Maximum atomic spin moment and gap between filled and empty levels of point defects in crystals that contain germanium, calculated values

For 6 point defects in crystals that contain germanium, the maximum atomic spin moment and gap between filled and empty levels given below were calculated at the PBEsol+D3 level using SIESTA 5.4.2. All calculations start from geometries previously relaxed with PBE.

| crystal | crystal structure | defect | max. spin moment of an atom (μB) | gap between filled and empty levels (eV) |
|---|---|---|---|---|
| SiGeO4 | I-4 | B-doped, cell of 30 atoms | 0.24 | 0.0 |
| Si2GeN4 | Pm | Ge vacancy (site 2 of 2), cell of 27 atoms | 0.72 | 0.0 |
| ZnGeO3 | R-3 | In-doped, cell of 40 atoms | 0.10 | 0.0 |
| Ge3N4 | I-43d | N vacancy, cell of 27 atoms | 0.15 | 0.0 |
| In2Ge2O7 | C2/m | 14.3% N | 0.74 | 0.4 |
| GeO2 | P4_32_12 | Ge vacancy, cell of 23 atoms | 0.95 | 1.1 |

Crystals with a larger maximum atomic spin moment tend to have a larger gap between filled and empty levels as well. The largest maximum atomic spin moment in the table belongs to the Ge vacancy in GeO2 (0.95 μB). The smallest belongs to In-doped ZnGeO3 (0.10 μB).